### Films with (11-20) faces: mean nearest-neighbour distance, band gap and electron affinity

Here are 12 films with (11-20) faces. Their mean nearest-neighbour distance, band gap and electron affinity were calculated with LDA in SIESTA.

| crystal | crystal structure | film | mean nearest-neighbour distance (Å) | band gap (eV) | electron affinity (eV) |
|---|---|---|---|---|---|
| KYF4(11-20) | R-3m | 7.9 Å | 2.21 | 6.76 | 1.007 |
| SrCdF4(11-20) | R-3m | 5.9 Å | 2.28 | 3.94 | 2.608 |
| Zn2TeSe(11-20) | R3m | 4.1 Å | 2.44 | 2.65 | 3.161 |
| Zn2SeS(11-20) | P3m1 | 7.8 Å | 2.31 | 2.64 | 3.671 |
| ZnSe(11-20) | wurtzite | 6.0 Å | 2.40 | 2.58 | 3.484 |
| ScInN2(11-20) | P3m1 | 3.5 Å | 2.01 | 1.67 | 2.928 |
| CaPbTe2(11-20) | – | 9 Å, Te at the surface | 3.04 | 1.43 | 3.393 |
| Al4PN3(11-20) | P3m1 | 4.9 Å | 1.89 | 1.40 | 3.822 |
| AlGa2As3(11-20) | – | 8 Å, As at the surface | 2.43 | 1.09 | 4.157 |
| AlGaAsN(11-20) | P3m1 | 5.3 Å | 2.01 | 0.86 | 4.284 |
| CaZn2Sb2(11-20) | P-3m1 | 6.6 Å | 2.72 | 0.45 | 3.562 |
| GeSn2C(11-20) | P3m1 | 7.9 Å | 2.27 | 0.35 | 4.290 |

A larger electron affinity usually goes with a smaller band gap. An exception: Zn2SeS(11-20) has a larger electron affinity than CaPbTe2(11-20) (3.671 eV, 3.393 eV), and still its band gap is larger (2.64 eV, 1.43 eV). KYF4(11-20) tops the table in band gap with 6.76 eV, while GeSn2C(11-20) sits at the bottom with 0.35 eV.